### Calculated effective electron mass, volume per atom and effective hole mass for crystals of space group P4/mmm

For 7 crystals of space group P4/mmm, the effective electron mass, volume per atom and effective hole mass were calculated with r2SCAN in VASP and collected in the table below.

```json
[
  {"crystal": "KN3", "electron mass (mₑ)": 0.71, "volume per atom (Å³)": 17.1, "hole mass (mₑ)": 2.004},
  {"crystal": "CsSnBrCl2", "electron mass (mₑ)": 0.13, "volume per atom (Å³)": 36.3, "hole mass (mₑ)": 0.084},
  {"crystal": "YSc2AlN4", "electron mass (mₑ)": 0.25, "volume per atom (Å³)": 11.7, "hole mass (mₑ)": 0.365},
  {"crystal": "SrTiAl2O6", "electron mass (mₑ)": 0.98, "volume per atom (Å³)": 9.8, "hole mass (mₑ)": 0.666},
  {"crystal": "LuBi2ClO4", "electron mass (mₑ)": 0.28, "volume per atom (Å³)": 16.5, "hole mass (mₑ)": 0.903},
  {"crystal": "BaSr2Hf3O9", "electron mass (mₑ)": 0.49, "volume per atom (Å³)": 14.0, "hole mass (mₑ)": 1.312},
  {"crystal": "GePb3S4", "electron mass (mₑ)": 0.18, "volume per atom (Å³)": 25.0, "hole mass (mₑ)": 0.131}
]
```

The crystals with the larger effective electron mass generally had the smaller volume per atom. Compared with YSc2AlN4, KN3 had a larger effective electron mass, 0.71 mₑ against 0.25 mₑ, but a larger volume per atom, 17.1 Å³ against 11.7 Å³, contrary to the tendency.

Divided into the 3 crystals that contain oxygen and the remaining ones, the table gave mean values of volume per atom of 13.4 Å³ and 22.5 Å³. The largest volume per atom was calculated for CsSnBrCl2, at 36.3 Å³, and the smallest volume per atom for SrTiAl2O6, at 9.8 Å³.